This table holds formation energy and band gap of 6 crystals that contain barium. None of it is measured. I calculated everything with PBEsol in VASP 6.6.1. The mean atomic mass is not computed. I derived it from the formula.

```
crystal               formation energy (eV/atom)  band gap (eV)  mean atomic mass (u)
BaSrAu10 (P6/mmm)                         -0.430          0.000                 182.9
Ba2Si3Ge (C222_1)                         -0.423          0.000                  71.9
BaHgPb (C2/m)                             -0.581          0.000                 181.7
BaZnAsF (P4/nmm)                          -1.917          0.212                  74.2
Ba3B2N4 (P2_12_12_1)                      -1.072          2.455                  54.4
BaGeO3 (P2_12_12_1)                       -2.388          3.664                  51.6
```

A higher formation energy tends to go with a smaller band gap, though not in every case. Compare Ba3B2N4 and BaZnAsF. The formation energy of Ba3B2N4 is higher (-1.072 eV/atom against -1.917 eV/atom), but its band gap, 2.455 eV, is larger than that of BaZnAsF, 0.212 eV.